**Defect formation energy, maximum shift of a host atom, gap between filled and empty levels and outward shift of the neighbours across point defects in crystals that contain zirconium**

The following table covers 6 point defects in crystals that contain zirconium and gives their defect formation energy, maximum shift of a host atom, gap between filled and empty levels and outward shift of the neighbours as calculated with PBEsol in VASP 6.6.1.

```
crystal    crystal structure                                      defect  defect formation energy (eV)  max. shift of a host atom (Å)  gap between filled and empty levels (eV)  mean outward shift of neighbours (Å)
ZrO2                    Pnma                Zr vacancy, cell of 23 atoms                          7.74                           1.03                                      0.23                                   0.3
ZrHf3O8                I-42m  Hf vacancy (site 1 of 2), cell of 23 atoms                         17.04                           0.37                                      0.00                                   0.3
ZrHfN2O                   Cm  Hf vacancy (site 1 of 3), cell of 29 atoms                          9.34                           0.84                                      0.47                                   0.2
ZrHfO4                  C2/m                Zr vacancy, cell of 35 atoms                         17.99                           0.40                                      0.00                                   0.1
Zr3HfO8                I-42m  Zr vacancy (8-fold site), cell of 23 atoms                         16.88                           0.28                                      0.00                                   0.1
Ba2ZrTiO6              Fm-3m         Ti-on-Zr antisite, cell of 40 atoms                          0.89                           0.15                                      2.41                                  -0.1
```

A higher defect formation energy usually goes with a smaller gap between filled and empty levels in this set. The trend fails for the Hf vacancy in ZrHfN2O against the Zr vacancy in ZrO2: the Hf vacancy in ZrHfN2O leads in defect formation energy (9.34 eV against 7.74 eV), but its gap between filled and empty levels is larger (0.47 eV against 0.23 eV).